**Crystals that contain calcium and their elastic constant C12 and shear modulus**

For 7 crystals that contain calcium we calculated the elastic constant C12 and shear modulus with r2SCAN in the unnamed plane-wave code, and the table collects those values.

| crystal | structure | C12 (GPa) | shear modulus (GPa) |
|---|---|---|---|
| BaCaTi2O6 | Fm-3m | 111.5 | 118.7 |
| Ca4BiAsO | I4mm | 28.2 | 37.5 |
| Ca4BiSbO | I4mm | 25.8 | 33.3 |
| Ca2CdHgS4 | P3m1 | 43.0 | 8.4 |
| CaRuO3 | cubic perovskite | 85.9 | 87.1 |
| Ca4BiPO | I4mm | 29.9 | 38.3 |
| Ca2LiReO6 | Fm-3m | 79.6 | 62.6 |

A crystal with a higher elastic constant C12 here usually also has a higher shear modulus, though it isn't a strict rule. Not every crystal fits, though. Ca2CdHgS4 has an elastic constant C12 of 43.0 GPa against 28.2 GPa for Ca4BiAsO, but its shear modulus, at 8.4 GPa, is lower than the 37.5 GPa of Ca4BiAsO.

If we go down the group in the series Ca4BiPO 38.3 GPa, Ca4BiAsO 37.5 GPa, Ca4BiSbO 33.3 GPa, the shear modulus keeps falling. For the shear modulus, the 3 crystals that contain bismuth give a mean of 36.4 GPa, and all the others a mean of 69.2 GPa.

Some of these crystals exist only on paper, and calculations like these cannot tell us which of them can be made.